### Crystals of space group Pm compared by volume per atom, minimum direct gap, effective hole mass and effective electron mass

Listed are 6 crystals of space group Pm together with their volume per atom, minimum direct gap, effective hole mass and effective electron mass. The values were calculated in Quantum ESPRESSO with PBE.

```
crystal    volume per atom (Å³)  minimum direct gap (eV)  hole mass (mₑ)  electron mass (mₑ)
YScAl2N4                   13.5                    2.615             1.9               0.281
Si5GeN8                    11.0                    4.081             1.1               0.463
KNaH2S2                    21.4                    2.878             1.0               0.381
Ga3AlN4                    11.5                    2.229             0.6               0.199
MgZnCd2O4                  14.4                    0.538             0.4               0.135
Al2Ga6P7N                  19.5                    0.754             0.2               0.152
```

The largest minimum direct gap in the table belongs to Si5GeN8 (4.081 eV), the smallest to MgZnCd2O4 (0.538 eV). If the entries are arranged by minimum direct gap, they are at the same time arranged by effective electron mass, with no crystal out of place.